### Overview of the elastic constant C11, shear modulus and longitudinal speed of sound of crystals that contain oxygen

The following table contains calculated elastic constant C11, shear modulus and longitudinal speed of sound for 9 crystals that contain oxygen. The calculations were done with PBE in Quantum ESPRESSO.

```
crystal                    C11 (GPa)  shear modulus (GPa)  longitudinal speed of sound (km/s)
CaAs2O6 (P-31m)               280.26                 62.1                                6.73
AlInO3 (cubic perovskite)     269.72                 83.7                                6.89
ZrHfPb2O6 (P4/mmm)            263.08                 81.6                                5.49
ZrCdO3 (R32)                  207.63                 37.7                                5.47
SiGeO4 (F-43m)                155.43                 39.5                                8.72
Sr4Sb2O (I4/mmm)               86.10                 27.9                                4.10
LiCdPO4 (I-4)                  83.21                 21.1                                4.81
Cs3NbO8 (I-42m)                52.80                  9.7                                2.94
RbLiSO4 (P6_3)                 51.62                 17.7                                4.49
```

There is a general tendency for the longitudinal speed of sound to be higher when the shear modulus is higher. The tendency does not hold for ZrHfPb2O6 and SiGeO4. The shear modulus of ZrHfPb2O6 is higher (81.6 GPa, against 39.5 GPa for SiGeO4). Its longitudinal speed of sound is lower (5.49 km/s, against 8.72 km/s). The lowest longitudinal speed of sound in this set is that of Cs3NbO8 (2.94 km/s), and the highest is that of SiGeO4 (8.72 km/s).